# Calculated basal-plane Drude plasma energy, minimum optical phonon frequency, basal-plane thermal expansion coefficient at 300 K and basal-plane product of resistivity and mean free path of crystals of two elements

Calculations with PBEsol in Quantum ESPRESSO 7.5 give the basal-plane Drude plasma energy, minimum optical phonon frequency, basal-plane thermal expansion coefficient at 300 K and basal-plane product of resistivity and mean free path of the 11 crystals of two elements listed here.

| crystal | structure | basal-plane Drude plasma energy (eV) | min. optical phonon at Γ (cm⁻¹) | basal-plane thermal expansion coefficient at 300 K (×10⁻⁶/K) | basal-plane product of resistivity and mean free path (×10⁻¹⁶ Ω m²) |
|---|---|---|---|---|---|
| CaSi2 | R-3m | 2.17 | 170 | 7.1 | 38.864 |
| ZrB2 | P6/mmm | 4.54 | 461 | 4.0 | 21.927 |
| LaHg2 | P6/mmm | 4.40 | 47 | 9.1 | 16.285 |
| MoC | WC type | 4.46 | 551 | 3.9 | 15.108 |
| AlRu | NiAs type | 5.06 | 91 | 9.3 | 11.558 |
| RhTe | NiAs type | 5.38 | 83 | 14.4 | 11.415 |
| PdSb | NiAs type | 6.86 | 86 | 11.7 | 10.010 |
| NiTe | NiAs type | 5.59 | 107 | 12.5 | 9.613 |
| LiPd | WC type | 7.34 | 193 | 12.2 | 7.655 |
| TaC | WC type | 6.00 | 507 | 6.0 | 5.918 |
| LiIr | WC type | 8.76 | 193 | 5.8 | 5.273 |

The basal-plane thermal expansion coefficient at 300 K ranges from 3.9 ×10⁻⁶/K for MoC to 14.4 ×10⁻⁶/K for RhTe. The minimum optical phonon frequency and the basal-plane thermal expansion coefficient at 300 K broadly move in opposite directions: where the minimum optical phonon frequency is higher, the basal-plane thermal expansion coefficient at 300 K is mostly smaller. The trend does not hold everywhere. Compared with LaHg2, NiTe has a higher minimum optical phonon frequency (107 cm⁻¹ against 47 cm⁻¹), but its basal-plane thermal expansion coefficient at 300 K is larger (12.5 ×10⁻⁶/K against 9.1 ×10⁻⁶/K). LiPd and AlRu also go against the trend. LiPd has the higher minimum optical phonon frequency of the two, 193 cm⁻¹ against 91 cm⁻¹, and still its basal-plane thermal expansion coefficient at 300 K is larger, with 12.2 ×10⁻⁶/K for LiPd and 9.3 ×10⁻⁶/K for AlRu.